Table of mean nearest-neighbour distance, formation energy, effective hole mass and lattice parameter c: crystals of space group C222

The table below lists the mean nearest-neighbour distance, formation energy, effective hole mass and lattice parameter c of 9 crystals of space group C222, as calculated with PBEsol in GPAW.

| crystal | mean nearest-neighbour distance (Å) | formation energy (eV/atom) | hole mass (mₑ) | c (Å) |
|---|---|---|---|---|
| AlIn2As3 | 2.525 | -0.2737 | 0.07 | 5.941 |
| Al2InAs3 | 2.491 | -0.3483 | 0.17 | 5.809 |
| Al4GaInAs6 | 2.475 | -0.3666 | 0.18 | 5.755 |
| Zn3Te2S | 2.448 | -0.4990 | 0.22 | 5.819 |
| Zn5TeSeS3 | 2.380 | -0.6805 | 0.35 | 5.560 |
| Al2B4PN5 | 1.704 | -0.7941 | 0.65 | 4.025 |
| GeC2O6 | 1.423 | -0.9774 | 1.99 | 5.159 |
| TiC2O6 | 1.420 | -1.5824 | 1.97 | 5.374 |
| ZrGe2SnO8 | 1.931 | -2.0780 | 3.36 | 5.442 |

On the whole, the effective hole mass is smaller where the formation energy is higher, though the tendency is not without exceptions. An exception is GeC2O6: its formation energy is higher than that of TiC2O6 (-0.9774 eV/atom against -1.5824 eV/atom), yet its effective hole mass is larger (1.99 mₑ against 1.97 mₑ).

It should be borne in mind that such calculations say nothing about whether each of these crystals can be prepared. Some are known only on paper.